For 9 films with (10-11) faces, the following table gives the band gap and mean nearest-neighbour distance. All values were calculated with PBE, using GPAW 26.7.0.

```
crystal          crystal structure    film  band gap (eV)  mean nearest-neighbour distance (Å)
Li3Bi(10-11)              P6_3/mmc  11.2 Å            0.6                                 2.73
SrAg4As2(10-11)               R-3m   7.9 Å            0.0                                 2.70
Te(10-11)                   P3_121  18.9 Å            0.0                                 2.86
Zn(10-11)                      hcp   8.3 Å            0.0                                 2.62
Bi(10-11)                     R-3m  15.1 Å            0.0                                 3.11
BaCd2Sb2(10-11)              P-3m1   3.7 Å            0.7                                 2.98
B6P(10-11)                    R-3m   9.5 Å            0.0                                 1.76
Cu(10-11)                      hcp   9.8 Å            0.0                                 2.54
In2S3(10-11)                  R-3c   8.2 Å            1.4                                 2.57
```

There is no obvious connection here between band gap and mean nearest-neighbour distance. No crystal in the table exceeds Bi(10-11) in mean nearest-neighbour distance, which reaches 3.11 Å there, and none falls below B6P(10-11), at 1.76 Å.